### Calculated net spin moment per atom and volume per atom of crystals of space group P-3m1

The net spin moment per atom and volume per atom in this table belong to 7 crystals of space group P-3m1 and result from calculations with r2SCAN in VASP. Unlike the other columns, the mean atomic mass comes from the chemical formula, not from a calculation.

\begin{tabular}{lrrr}
\hline
crystal & net moment per atom (μB) & volume per atom (Å³) & mean atomic mass (u) \\
\hline
Nb2CrCN2 & 0.48 & 10.41 & 46 \\
Ba3Ta2NiO9 & 0.13 & 13.58 & 65 \\
MnCdSe2 & 1.25 & 21.77 & 81 \\
Ce2TeS2 & 0.40 & 29.26 & 94 \\
Cr3NiPb4 & 1.39 & 22.39 & 130 \\
Co5Pd & 1.61 & 11.65 & 67 \\
MnCrCo2Ge2 & 1.29 & 12.66 & 62 \\
\hline
\end{tabular}

The volume per atom ranges from 10.41 Å³ for Nb2CrCN2 up to 29.26 Å³ for Ce2TeS2. As the mean atomic mass rises, the volume per atom tends to rise too. Cr3NiPb4 does not fit this tendency: its mean atomic mass is higher than that of Ce2TeS2 (130 u against 94 u), yet its volume per atom is smaller, 22.39 Å³ against 29.26 Å³.